Density, band gap and volume per atom of crystals that contain calcium

The table lists 15 crystals that contain calcium together with their density, band gap and volume per atom, as calculated with PBEsol in Quantum ESPRESSO 7.5. The mean atomic mass is not a calculated result. It follows directly from the formula.

| crystal | structure | density (g/cm³) | band gap (eV) | mean atomic mass (u) | volume per atom (Å³) |
|---|---|---|---|---|---|
| Ca3BiAs | Pm-3m | 4.15 | 0.0 | 81 | 32.36 |
| Ca6As2PI3 | C2/m | 3.78 | 1.4 | 67 | 29.36 |
| CaCdCu4Sn2S8 | P-42m | 4.41 | 0.2 | 56 | 21.20 |
| CsCaCl3 | cubic perovskite | 3.03 | 5.4 | 56 | 30.63 |
| SrCa6Cd | P4/mmm | 2.45 | 0.0 | 55 | 37.25 |
| SrCa6Ge | P4/mmm | 2.37 | 0.0 | 50 | 35.10 |
| CaLa2FeO6 | R-3 | 6.19 | 0.0 | 47 | 12.60 |
| CaMgGe | half-Heusler | 3.01 | 0.7 | 46 | 25.17 |
| Ca3GeS | Imma | 2.71 | 0.6 | 45 | 27.52 |
| CaYMg4 | P-6m2 | 2.38 | 0.0 | 38 | 26.32 |
| Ca2TiRuO6 | I4/m | 4.85 | 0.0 | 33 | 11.13 |
| Ca2CuO3 | Immm | 4.35 | 0.0 | 32 | 12.21 |
| CaMg2 | I4/mmm | 1.79 | 0.0 | 30 | 27.49 |
| Ca3NF3 | Pm-3m | 2.95 | 2.2 | 27 | 15.36 |
| CaTiO3 | Pnma | 4.11 | 2.5 | 27 | 10.98 |

None of the other crystals reaches the volume per atom of SrCa6Cd, which is 37.25 Å³, and none goes below that of CaTiO3, which is 10.98 Å³. On the whole, the mean atomic mass follows the volume per atom upward, although some crystals may not fit the trend. Compare CaMg2 with CaLa2FeO6. The volume per atom is larger for CaMg2 (27.49 Å³ against 12.60 Å³), but the mean atomic mass of CaMg2 is lower (30 u against 47 u). The same happens with Ca3GeS and CaCdCu4Sn2S8. At 27.52 Å³, Ca3GeS has the larger volume per atom (21.20 Å³ for CaCdCu4Sn2S8), and still its mean atomic mass of 45 u is lower than the 56 u found for CaCdCu4Sn2S8.

Keep in mind that these results say nothing about whether every crystal here can actually be made. Some exist only on paper.